### Calculated band gaps for crystals of space group C2

We calculated the band gaps of 16 crystals of space group C2 with mBJ. The runs were done in VASP. The table below collects the results. The geometries come from an earlier relaxation with PBEsol. The mean atomic mass is not a computed result. It follows directly from the chemical formula.

\begin{tabular}{lrr}
\hline
crystal & mean atomic mass (u) & band gap (eV) \\
\hline
LuYSi2O7 & 39 & 7.1 \\
NaLiTaNbO6 & 40 & 4.8 \\
Ga3In4As7 & 85 & 0.9 \\
Mg6TeSe3S2 & 48 & 3.7 \\
Ti2GeO6 & 29 & 4.7 \\
Si6Ge7Sn & 57 & 1.1 \\
In6BiSbAs2P2 & 103 & 0.2 \\
Al5Ga2As7 & 57 & 2.2 \\
Zn4Te2SeS & 78 & 2.2 \\
Cd6TeSe3S2 & 92 & 1.9 \\
Ga2Cu2SeS3 & 55 & 1.4 \\
NaLiIn4Ag2S8 & 60 & 2.2 \\
ZrSi3O8 & 25 & 6.8 \\
LuScSi2O7 & 35 & 6.0 \\
KCrAs2S7 & 42 & 1.6 \\
AlInCu2W4O16 & 53 & 0.7 \\
\hline
\end{tabular}

A higher mean atomic mass usually goes with a smaller band gap in this set. The trend does not hold for Zn4Te2SeS and AlInCu2W4O16. Zn4Te2SeS has a mean atomic mass of 78 u, which is higher than the 53 u of AlInCu2W4O16. Its band gap of 2.2 eV is still larger than the 0.7 eV of AlInCu2W4O16. The trend likewise fails for Al5Ga2As7 and KCrAs2S7. With 57 u against 42 u, Al5Ga2As7 has the higher mean atomic mass. The band gap of Al5Ga2As7 (2.2 eV) is still larger than that of KCrAs2S7 (1.6 eV). LuYSi2O7 has the largest band gap in the table, at 7.1 eV. In6BiSbAs2P2 has the smallest, at 0.2 eV. We separate the 6 crystals that contain oxygen from the rest. Their mean band gap is 5.0 eV, against 1.7 eV for the others.